# Maximum gap near the Fermi level, outward shift of the neighbours and defect formation energy of point defects in crystals that contain indium

Using the unnamed code, the maximum gap near the Fermi level, outward shift of the neighbours and defect formation energy were calculated at the r2SCAN level for 7 point defects in crystals that contain indium, and the values are summarised in the following table.

```
crystal	crystal structure	defect	max. gap near the Fermi level (eV)	mean outward shift of neighbours (Å)	defect formation energy (eV)
GaInO3	Cm	Ga-on-In antisite (6-fold site), cell of 30 atoms	1.925	-0.027	-0.620
Ga3InN4	P6_3mc	Ga-on-In antisite, cell of 48 atoms	1.579	-0.154	-1.133
Sc3InN4	R-3m	Sc vacancy (site 1 of 2), cell of 31 atoms	1.471	0.137	10.377
Ga2In4As3P3	Cm	Ga-on-In antisite (site 3 of 4), cell of 36 atoms	0.644	-0.144	-0.206
AlIn5As6	Cm	As vacancy (site 3 of 6), cell of 35 atoms	0.534	-0.123	3.454
InCu7O4	C2/m	Cu vacancy (site 2 of 4), cell of 23 atoms	0.507	0.085	0.522
Ga2In2Te5S	Cm	S-on-Te antisite (next to 1 Ga and 2 In), cell of 30 atoms	0.238	-0.131	-0.538
```

A larger outward shift of the neighbours is, on the whole, accompanied by a higher defect formation energy. This tendency is not without exceptions. The Ga-on-In antisite in GaInO3 has a larger outward shift of the neighbours than the Ga-on-In antisite in Ga2In4As3P3 (-0.027 Å against -0.144 Å), yet its defect formation energy is lower (-0.620 eV against -0.206 eV). At 10.377 eV, the defect formation energy of the Sc vacancy in Sc3InN4 is the highest in the set. The lowest value, -1.133 eV, belongs to the Ga-on-In antisite in Ga3InN4. The defects are neutral, and their energies are for atoms exchanged with the pure elements.